## Band gap and formation energy across crystals of space group P-62m that contain fluorine

Below you'll find 6 crystals of space group P-62m that contain fluorine with their band gap and formation energy. These are calculated values. The method was r2SCAN, run in VASP 6.6.1.

| crystal | band gap (eV) | formation energy (eV/atom) |
|---|---|---|
| Hg2SnF6 | 0.0 | −1.924 |
| Y3CF5 | 1.6 | −3.167 |
| Mg2SnF6 | 4.4 | −3.202 |
| K2LiF6 | 0.0 | −1.729 |
| Zn2SnF6 | 3.2 | −2.405 |
| ThNa2F6 | 7.3 | −3.865 |

Crystals with a higher formation energy mostly have a smaller band gap. It is a tendency, not a strict rule. Zn2SnF6 and Y3CF5 go against this. Zn2SnF6 has the higher formation energy, −2.405 eV/atom against −3.167 eV/atom. Yet its band gap is larger, 3.2 eV against 1.6 eV.